# Films that contain magnesium and their ionisation energy, electron affinity and minimum direct gap

The calculations used revPBE+D3(BJ) in CP2K and cover 8 films that contain magnesium. For each, the table gives the ionisation energy, electron affinity and minimum direct gap. Before these calculations, the structures were relaxed with PBEsol, which is a different method.

| crystal | crystal structure | film | ionisation energy (eV) | electron affinity (eV) | minimum direct gap (eV) |
|---|---|---|---|---|---|
| MgHg2SeS2(100) | I-4m2 | 8.4 Å | 5.63 | 4.48 | 1.2 |
| Mg3H2Cl4(100) | I4/mmm | 3.6 Å | 7.37 | 2.90 | 4.5 |
| MgZnO2(010) | Pmc2_1 | 5.6 Å | 5.30 | 3.15 | 2.1 |
| MgSiO3(100) | C2/m | 20.7 Å | 6.42 | 3.18 | 3.3 |
| MgSnO3(0001) | R-3 | 18.8 Å | 6.29 | 3.34 | 3.0 |
| MgO(11-20) | wurtzite | 5.0 Å | 5.02 | 2.29 | 2.7 |
| MgZnCd2S4(11-20) | P3m1 | 4.0 Å | 6.32 | 3.37 | 3.0 |
| CaMgSi(010) | Pnma | 8.8 Å | 3.43 | 3.08 | 0.4 |

For these crystals, knowing the ionisation energy says little about the electron affinity. The largest electron affinity in the table belongs to MgHg2SeS2(100), at 4.48 eV, and the smallest electron affinity to MgO(11-20), at 2.29 eV.